**Electron affinity and minimum direct gap, sheets that contain tellurium**

This table gives 7 sheets that contain tellurium with their electron affinity and minimum direct gap, calculated in VASP with optB86b-vdW.

```
crystal            form  electron affinity (eV)  minimum direct gap (eV)
Sc2Te2Se   single layer                     5.1                     0.94
InBiTeSe2  single layer                     5.0                     0.42
BiSbTeSe2  single layer                     4.9                     1.22
BiSbTe3    single layer                     4.5                     1.04
GeBi2Te4       2 layers                     4.4                     0.62
WTe2           3 layers                     3.9                     1.05
SnTe       single layer                     3.5                     0.67
```

Of all entries, BiSbTeSe2 has the largest minimum direct gap, 1.22 eV, and InBiTeSe2 the smallest minimum direct gap, 0.42 eV. Electron affinity and minimum direct gap are not clearly related here.